# Table of density, mean nearest-neighbour distance and degree of spin polarisation near the Fermi level: crystals of four elements

I ran r2SCAN calculations in the unnamed code for 9 crystals of four elements and collected their density, mean nearest-neighbour distance and degree of spin polarisation near the Fermi level in the table below.

```
crystal	density (g/cm³)	mean nearest-neighbour distance (Å)	degree of spin polarisation (%)
GaInCuO4 (R3m)	6.417	1.9603	93
AlFeAu2O4 (R-3m)	9.582	2.0007	41
Ba2VMnO6 (Pmm2)	6.170	2.0352	100
Sr2NbFeO6 (P4/mmm)	5.513	2.1086	41
Sc6Cr2CN (Fm-3m)	3.616	2.4385	27
Mn2HgIr4Ge (R-3m)	16.225	2.5720	72
Sc2Zn4FeGe2 (I4/mmm)	6.031	2.5990	8
Ta4Fe2IrOs (R-3m)	16.383	2.7018	37
CoNiPd4Sn2 (Pmmm)	10.739	2.7177	22
```

On the whole, the degree of spin polarisation near the Fermi level is lower where the mean nearest-neighbour distance is larger. Mn2HgIr4Ge and AlFeAu2O4 go against this. Mn2HgIr4Ge has the larger mean nearest-neighbour distance of the two, 2.5720 Å compared with 2.0007 Å, but its degree of spin polarisation near the Fermi level, 72 %, is higher than the 41 % of AlFeAu2O4. Among the entries, 4 crystals contain oxygen. Their mean degree of spin polarisation near the Fermi level is 69 %, while the others average 33 %.